For 10 crystals of two elements, the table gives the effective hole mass and mean nearest-neighbour distance as calculated with PBEsol+D3 in SIESTA. Unlike the other columns, the mean atomic mass is taken from the formula.

| crystal | structure | hole mass (mₑ) | mean atomic mass (u) | mean nearest-neighbour distance (Å) |
|---|---|---|---|---|
| MgF2 | rutile | 2.916 | 20.77 | 1.991 |
| NaCl | rock salt | 1.242 | 29.22 | 2.792 |
| NaBr | rock salt | 0.928 | 51.45 | 2.938 |
| SrO | rock salt | 0.794 | 51.81 | 2.551 |
| SnS2 | CdI2 type | 0.561 | 60.94 | 2.586 |
| Lu2S3 | R-3c | 0.455 | 89.22 | 2.604 |
| Sb2Se3 | Pnma | 0.417 | 96.09 | 2.734 |
| Li3Sb | Fm-3m | 0.272 | 35.65 | 2.781 |
| ZnTe | wurtzite | 0.215 | 96.49 | 2.605 |
| GaAs | zinc blende | 0.071 | 72.32 | 2.452 |

Crystals with a higher mean atomic mass mostly have a smaller effective hole mass. One exception is SnS2 compared with Li3Sb: a higher mean atomic mass (60.94 u against 35.65 u), but a larger effective hole mass (0.561 mₑ against 0.272 mₑ). MgF2 tops the table in effective hole mass with 2.916 mₑ, while GaAs is at the bottom with 0.071 mₑ.